For 6 crystals that contain germanium, the transverse speed of sound, formation energy, Poisson's ratio and shear modulus below were calculated with PBEsol in VASP.

```json
[
  {"crystal": "GeC7 (P-43m)", "transverse speed of sound (km/s)": 8.360, "formation energy (eV/atom)": 0.68, "Poisson's ratio": 0.14, "shear modulus (GPa)": 320.98},
  {"crystal": "Ge4TeSe2S (Pmmm)", "transverse speed of sound (km/s)": 2.855, "formation energy (eV/atom)": -0.18, "Poisson's ratio": 0.21, "shear modulus (GPa)": 46.86},
  {"crystal": "Si3Ge5 (P-43m)", "transverse speed of sound (km/s)": 3.593, "formation energy (eV/atom)": 0.01, "Poisson's ratio": 0.21, "shear modulus (GPa)": 55.46},
  {"crystal": "Mg4GeSn (P4/mmm)", "transverse speed of sound (km/s)": 3.126, "formation energy (eV/atom)": -0.23, "Poisson's ratio": 0.22, "shear modulus (GPa)": 33.30},
  {"crystal": "Si10GeSn (Pm)", "transverse speed of sound (km/s)": 4.260, "formation energy (eV/atom)": 0.05, "Poisson's ratio": 0.23, "shear modulus (GPa)": 55.60},
  {"crystal": "GeSn2Te4 (C2/m)", "transverse speed of sound (km/s)": 1.480, "formation energy (eV/atom)": -0.15, "Poisson's ratio": 0.33, "shear modulus (GPa)": 14.14}
]
```

Where the formation energy is higher, the shear modulus tends to be higher as well. GeSn2Te4 and Ge4TeSe2S go against it. Although the formation energy of GeSn2Te4 (−0.15 eV/atom) is higher than that of Ge4TeSe2S (−0.18 eV/atom), its shear modulus (14.14 GPa) is lower than the 46.86 GPa of Ge4TeSe2S.

The formation energy ranges from −0.23 eV/atom for Mg4GeSn to 0.68 eV/atom for GeC7. The mean formation energy is −0.11 eV/atom among the 3 crystals that contain tin and 0.17 eV/atom among the rest.